## Results for crystals of space group Ccce: lattice parameter c, volume per atom and formation energy

We computed lattice parameter c, volume per atom and formation energy with PBE in VASP for 14 crystals of space group Ccce, and the table gives the results.

```
crystal   c (Å)  volume per atom (Å³)  formation energy (eV/atom)
Ag4Pd    5.5329                  19.4                        0.21
Ag4Sn    5.0401                  21.1                        0.11
InAg4    4.9494                  21.1                        0.07
NiSn4    6.3489                  23.5                       -0.10
In4Ni    6.1735                  23.5                       -0.04
Cd4Au    6.2682                  23.7                       -0.05
IrSn4    6.3675                  23.9                       -0.19
CuSn4    6.3969                  24.6                        0.02
PtSn4    6.5320                  24.7                       -0.28
PdSn4    6.5295                  24.9                       -0.23
In4Au    6.5466                  26.0                       -0.12
In4Ag    6.4543                  26.2                        0.01
AuSn4    6.5625                  26.3                       -0.08
AuBi4    6.8523                  30.7                        0.02
```

The lattice parameter c and the volume per atom move in the same direction for most of these crystals, with a larger lattice parameter c generally meaning a larger volume per atom. The tendency does not hold for PtSn4 and In4Ag. The lattice parameter c is 6.5320 Å for PtSn4 and 6.4543 Å for In4Ag, while the volume per atom is 24.7 Å³ and 26.2 Å³ respectively, so the volume per atom of PtSn4 is smaller. In the series NiSn4 23.5 Å³, PdSn4 24.9 Å³, PtSn4 24.7 Å³, only one element changes, moving down its group, but the volume per atom does not change in one direction throughout.